Table of calculated lattice parameter b, minimum optical phonon frequency and mean nearest-neighbour distance for crystals of space group P2/m that contain sulfur

The table below lists the lattice parameter b, minimum optical phonon frequency and mean nearest-neighbour distance of 7 crystals of space group P2/m that contain sulfur, calculated with MACE-MPA-0+D3(BJ) in MACE.

<table>
<tr><th>crystal</th><th>b (Å)</th><th>min. optical phonon at Γ (cm⁻¹)</th><th>mean nearest-neighbour distance (Å)</th></tr>
<tr><td>ZrHf2SnS8</td><td>3.63</td><td>26</td><td>2.5534</td></tr>
<tr><td>Bi4Te3S3</td><td>4.19</td><td>34</td><td>2.8749</td></tr>
<tr><td>Bi4Te4SeS</td><td>4.25</td><td>44</td><td>3.0321</td></tr>
<tr><td>Sb4Te4SeS</td><td>4.17</td><td>50</td><td>2.9524</td></tr>
<tr><td>As4Te4SeS</td><td>3.93</td><td>51</td><td>2.7775</td></tr>
<tr><td>SnSeS</td><td>3.73</td><td>64</td><td>2.6265</td></tr>
<tr><td>PtSnSe2S2</td><td>3.72</td><td>83</td><td>2.4789</td></tr>
</table>

Crystals with a larger mean nearest-neighbour distance tend to have a larger lattice parameter b as well, although the relation is not strict. The tendency does not hold for ZrHf2SnS8 and PtSnSe2S2: with 2.5534 Å the mean nearest-neighbour distance of ZrHf2SnS8 is larger than the 2.4789 Å of PtSnSe2S2, while the lattice parameter b of ZrHf2SnS8, 3.63 Å, is smaller than that of PtSnSe2S2, 3.72 Å. The mean nearest-neighbour distance increases monotonically in the series As4Te4SeS 2.7775 Å, Sb4Te4SeS 2.9524 Å, Bi4Te4SeS 3.0321 Å, where only one element varies, down a group of the periodic table.